Calculated minimum optical phonon frequency, volume per atom, density and minimum direct gap of crystals that contain nitrogen

The table below lists the minimum optical phonon frequency, volume per atom, density and minimum direct gap of 7 crystals that contain nitrogen, as I calculated them with PBE+D3 in Quantum ESPRESSO 7.5.

| crystal | structure | min. optical phonon at Γ (cm⁻¹) | volume per atom (Å³) | density (g/cm³) | minimum direct gap (eV) |
|---|---|---|---|---|---|
| Al4P3N | P-43m | 153 | 17.4 | 2.56 | 0.64 |
| Ca3PN | Pm-3m | 96 | 20.5 | 2.68 | 0.77 |
| B4P3N | P-43m | 336 | 10.1 | 3.09 | 0.59 |
| Ca3AsN | Pm-3m | 91 | 21.0 | 3.31 | 0.69 |
| BC2N | Pmm2 | 704 | 5.9 | 3.45 | 1.92 |
| AlN | P6_3/mmc | 218 | 9.8 | 3.46 | 3.36 |
| Ca3BiN | Pm-3m | 96 | 22.9 | 4.97 | 0.35 |

Of the crystals listed, BC2N has the highest minimum optical phonon frequency (704 cm⁻¹) and Ca3AsN the lowest minimum optical phonon frequency (91 cm⁻¹). The minimum optical phonon frequency and the volume per atom tend to move in opposite directions, with some exceptions. I note B4P3N and AlN as one departure from the rule. The minimum optical phonon frequency of B4P3N (336 cm⁻¹) is higher than that of AlN (218 cm⁻¹), and still its volume per atom, 10.1 Å³, is larger than 9.8 Å³. For the crystals that contain calcium, 3 in all, the minimum optical phonon frequency averages 94 cm⁻¹, while the others average 353 cm⁻¹.